Calculated defect formation energy and gap between filled and empty levels of point defects in crystals that contain tellurium

We calculated the defect formation energy and gap between filled and empty levels of 14 point defects in crystals that contain tellurium with r2SCAN in GPAW. The table collects the results.

```
crystal      crystal structure                                                       defect  defect formation energy (eV)  gap between filled and empty levels (eV)
Sn2Pb3Te4Se                R3m                   Pb vacancy (site 2 of 3), cell of 29 atoms                         1.522                                      0.00
MgHgTeSe                   R3m                                 Mg vacancy, cell of 27 atoms                         3.916                                      0.00
Al4TeSeS2                    –                          Se vacancy, sheet, cell of 31 atoms                         3.826                                      1.49
Ga2Te5                    I4/m                                 Ga vacancy, cell of 27 atoms                         2.201                                      0.00
Li2Cu2TeSe                P4mm                                 Te vacancy, cell of 23 atoms                         2.303                                      1.04
BiSbTe3                      –  Te vacancy (next to 2 Bi and 1 Sb), sheet, cell of 19 atoms                         1.436                                      0.67
SnPb4Te3Se2                R3m                            He interstitial, cell of 31 atoms                         0.754                                      0.55
Mg3Te2Se                 I-4m2                  Mg vacancy (next to 4 Te), cell of 29 atoms                         4.324                                      0.38
CdCu2SnTe4               I-42m                                 Cu vacancy, cell of 31 atoms                         0.440                                      0.00
BiSbTe2Se                    –            Te vacancy (site 4 of 4), sheet, cell of 19 atoms                         1.310                                      0.44
Ge6TeSe5                    Cm                            He interstitial, cell of 37 atoms                         1.034                                      0.57
Cd4Te2SeS                  R3m                           S-on-Se antisite, cell of 32 atoms                        −0.005                                      0.46
Zn4Te2SeS                P-42m                                 Se vacancy, cell of 31 atoms                         3.644                                      1.92
ZrGeTe4                 Cmc2_1                   Te vacancy (site 1 of 4), cell of 35 atoms                         0.621                                      0.75
```

Across the table, the gap between filled and empty levels gives no clear indication of the defect formation energy. The 3 crystals that contain sulfur have a mean gap between filled and empty levels of 1.29 eV, the others one of 0.40 eV.